Results for point defects in crystals that contain iridium: maximum atomic spin moment and distance to the site's neighbours

This section turns to 13 point defects in crystals that contain iridium, whose maximum atomic spin moment and distance to the site's neighbours were computed with PBEsol as implemented in VASP 6.6.1 and are listed in the table that follows.

| crystal | crystal structure | defect | max. spin moment of an atom (μB) | mean distance to neighbours (Å) |
|---|---|---|---|---|
| Al3CoNiIr | P4mm | 16.7% Ge | 0.47 | 2.70 |
| Al2CoIr | P4/mmm | 12.5% Ga | 0.28 | 2.70 |
| Co2Pt3Ir | P-3m1 | 16.7% Pd | 1.88 | 2.68 |
| IrRu | WC type | 12.5% Fe | 2.28 | 2.67 |
| Al4CoCu2Ir | P4mm | 12.5% Ge | 0.30 | 2.60 |
| Zn11Ir2 | I-43m | Fe-doped, cell of 26 atoms | 1.88 | 2.59 |
| Al5Co2Ni2Ir | R3m | 5% Sn | 0.43 | 2.56 |
| NiIrGe | P4/nmm | 12.5% Co | 0.93 | 2.56 |
| Al2FeIr | Heusler | 6.25% Zn | 0.63 | 2.54 |
| Co2NiIr | P3m1 | 25% Fe | 2.40 | 2.52 |
| Al4Co2NiIr | Pmmm | 12.5% Cu | 0.35 | 2.48 |
| Na2IrO3 | C2/m | 16.7% Al | 0.67 | 1.97 |
| IrO2 | Pa-3 | Fe-doped, cell of 24 atoms | 1.33 | 1.93 |

Taken as a group, the 7 crystals that contain cobalt show a mean distance to the site's neighbours of 2.61 Å, compared with 2.38 Å for the others. In this table, the maximum atomic spin moment and the distance to the site's neighbours do not appear to be related in any clear way.